The band gap, Young's modulus and volume per atom shown for these 16 crystals that contain germanium come from AM05 calculations run in VASP 6.6.1.

```
crystal	band gap (eV)	Young's modulus (GPa)	volume per atom (Å³)
CsGeI3 (cubic perovskite)	0.470	29	41.8
GeSn (zinc blende)	0.000	77	28.9
SiGe7 (P-43m)	0.176	120	22.8
Si3Ge5 (P-43m)	0.315	132	21.9
SiGe (R-3m)	0.393	136	21.5
SiGe (zinc blende)	0.529	138	21.5
SiGe (Pmc2_1)	0.451	137	21.5
SiGe (wurtzite)	0.405	136	21.2
Si7Ge (P-43m)	0.306	148	20.4
ZrPdGe (half-Heusler)	0.690	157	18.8
HfPdGe (half-Heusler)	0.610	161	18.5
TiPdGe (half-Heusler)	0.706	147	16.9
RuGe (CsCl type)	0.000	233	13.5
LiPd2Ge (Heusler)	0.000	90	13.4
AlRu2Ge (P4/mmm)	0.000	300	13.2
HfGeO4 (I-4m2)	2.983	166	12.4
```

AlRu2Ge has the highest Young's modulus in the table (300 GPa). The lowest belongs to CsGeI3 (29 GPa). The volume per atom mostly falls as the Young's modulus rises across the table.

One exception is SiGe (zinc blende). It has a higher Young's modulus than LiPd2Ge, 138 GPa against 90 GPa, but a larger volume per atom, 21.5 Å³ against 13.4 Å³. Down one group of the periodic table, the Young's modulus rises at every step: TiPdGe 147 GPa, ZrPdGe 157 GPa, HfPdGe 161 GPa. Calculations with AM05 usually give band gaps smaller than the measured ones.